**Lattice parameter a, density of states near the Fermi level and Poisson's ratio for a set of crystals with the fluorite structure**

The table lists the lattice parameter a, density of states near the Fermi level and Poisson's ratio of 6 crystals with the fluorite structure. All values were calculated with PBE in Quantum ESPRESSO.

| crystal | a (Å) | DOS within 0.2 eV of the Fermi level (states/eV per atom) | Poisson's ratio |
|---|---|---|---|
| CrH2 | 4.106 | 0.573 | 0.2517 |
| NbH2 | 4.557 | 0.336 | 0.3028 |
| AuBi2 | 7.075 | 0.275 | 0.4500 |
| LaH2 | 5.657 | 0.328 | 0.2716 |
| VH2 | 4.208 | 0.482 | 0.2743 |
| LiGa2 | 5.994 | 0.390 | 0.4173 |

At one end of the density of states near the Fermi level column stands CrH2 with 0.573 states/eV per atom. At the other end stands AuBi2 with 0.275 states/eV per atom. There is a broad trend in the table. A larger lattice parameter a tends to go with a lower density of states near the Fermi level, though not in every case. Compare LiGa2 with NbH2. With 5.994 Å against 4.557 Å, LiGa2 has the larger lattice parameter a. Its density of states near the Fermi level, however, is higher, at 0.390 states/eV per atom against 0.336 states/eV per atom.